Shear modulus, mean nearest-neighbour distance and bulk modulus of crystals of space group Cc that contain sulfur

Calculations with MACE-MPA-0, carried out in MACE, yielded the shear modulus, mean nearest-neighbour distance and bulk modulus of the 10 crystals of space group Cc that contain sulfur shown in the table.

```
crystal      shear modulus (GPa)  mean nearest-neighbour distance (Å)  bulk modulus (GPa)
ScBSO2                     44.78                               1.6170                 116
ScBS2O                     43.14                               1.7103                  93
GaCuHg2Se3S                17.63                               2.4525                  48
SiGeCSO                    32.01                               1.8247                  46
CuAgAsS3                   15.09                               2.3186                  45
Ge2CSO                     29.56                               1.9172                  43
Ca2MgS3                    10.37                               2.5652                  43
MgAgAsS3                   13.73                               2.3767                  35
Na3PSe2S2                   6.97                               2.4226                  21
KFeSeS                      7.42                               2.4643                  19
```

A general tendency is observed for the shear modulus to fall as the mean nearest-neighbour distance rises. An exception is formed by GaCuHg2Se3S and MgAgAsS3: GaCuHg2Se3S has the larger mean nearest-neighbour distance (2.4525 Å against 2.3767 Å), yet its shear modulus is higher (17.63 GPa against 13.73 GPa).